Here are the change in volume per atom, maximum atomic spin moment, substitution energy and distance to the site's neighbours of 10 niobium-doped crystals, as obtained from r2SCAN calculations with the unnamed code.

```
crystal   crystal structure                      defect  change in volume (%)  max. spin moment of an atom (μB)  substitution energy (eV)  mean distance to neighbours (Å)
MnSnO3                  R-3  Nb-doped, cell of 40 atoms                  −0.1                              4.17                     −2.21                            2.062
CuInS2                I-42d  Nb-doped, cell of 32 atoms                  −0.6                              1.22                      0.33                            2.425
Co3Mo              P6_3/mmc  Nb-doped, cell of 24 atoms                   0.5                              0.78                     −0.63                            2.559
Co3W               P6_3/mmc  Nb-doped, cell of 24 atoms                   0.2                              0.68                     −0.58                            2.558
CdGeP2                I-42d  Nb-doped, cell of 32 atoms                   1.0                              0.56                      0.05                            2.409
SnSiO4                 Cmmm  Nb-doped, cell of 24 atoms                   0.1                              0.48                     −2.41                            2.032
BaTiS4                 C2/c  Nb-doped, cell of 48 atoms                   0.3                              0.47                      1.39                            2.492
ZrO2               P4_2/nmc  Nb-doped, cell of 24 atoms                  −0.7                              0.46                      3.32                            2.004
La2Ti2O7              Fd-3m  Nb-doped, cell of 44 atoms                   1.2                              0.40                      1.62                            2.001
Na2MoO4              spinel  Nb-doped, cell of 56 atoms                   0.6                              0.20                      1.09                            1.856
```

There is a tendency for the substitution energy to be lower where the maximum atomic spin moment is larger. Nb-doped CuInS2 and Nb-doped SnSiO4 go against this: the maximum atomic spin moment of Nb-doped CuInS2 is larger (1.22 μB against 0.48 μB), yet its substitution energy is higher (0.33 eV against −2.41 eV). Nb-doped ZrO2 has the highest substitution energy in the table at 3.32 eV, and Nb-doped SnSiO4 the lowest substitution energy at −2.41 eV. Defects are taken as neutral, and atoms removed or added are exchanged with the pure elements.